### Calculated elastic constant C33, elastic constant C44 and elastic constant C13 for crystals of three elements

I ran 17 crystals of three elements through UPET at the PET-OMat-S level. The table gives their elastic constant C33, elastic constant C44 and elastic constant C13.

\begin{tabular}{lrrrr}
\hline
crystal & structure & C33 (GPa) & C44 (GPa) & C13 (GPa) \\
\hline
La2Ir2I & P6\_3/mmc & 70.42 & 16 & 17.43 \\
PdPtF6 & R-3 & 69.91 & 31 & 32.96 \\
PtIrGe & half-Heusler & 355.77 & 48 & 121.70 \\
LaLuO3 & P3m1 & 140.18 & 61 & 77.80 \\
In3Ag5Au4 & P3m1 & 143.52 & 13 & 61.32 \\
CdCu3S4 & P3m1 & 122.52 & 10 & 54.62 \\
Ag4TeS5 & I4/m & 130.68 & 18 & 51.65 \\
Na3CrI6 & P-31c & 18.38 & 5 & 8.41 \\
Co4Ni3Cu & P-4m2 & 246.24 & 129 & 151.29 \\
ThSbTe & P4/nmm & 118.22 & 32 & 39.87 \\
NaLiCl2 & P4/mmm & 50.22 & 17 & 15.99 \\
AgInTe2 & R3m & 50.08 & 8 & 20.51 \\
ZrSnS4 & P-4m2 & 55.96 & 29 & 24.41 \\
Al2CoNi5 & I4/mmm & 246.59 & 120 & 151.55 \\
HfGeO4 & I-4m2 & 236.78 & 47 & 131.89 \\
BaGa4Au3 & P4/mmm & 80.19 & 20 & 48.38 \\
Fe2Ni2Ru & I4mm & 224.48 & 125 & 143.90 \\
\hline
\end{tabular}

The highest elastic constant C33 in the table belongs to PtIrGe (355.77 GPa). The lowest belongs to Na3CrI6 (18.38 GPa). Crystals with a higher elastic constant C13 mostly have a higher elastic constant C33 as well. It's a tendency, not a rule. The trend breaks for Co4Ni3Cu and PtIrGe. Their elastic constants C13 are 151.29 GPa and 121.70 GPa, their elastic constants C33 246.24 GPa and 355.77 GPa. So Co4Ni3Cu has the higher elastic constant C13 but a lower elastic constant C33.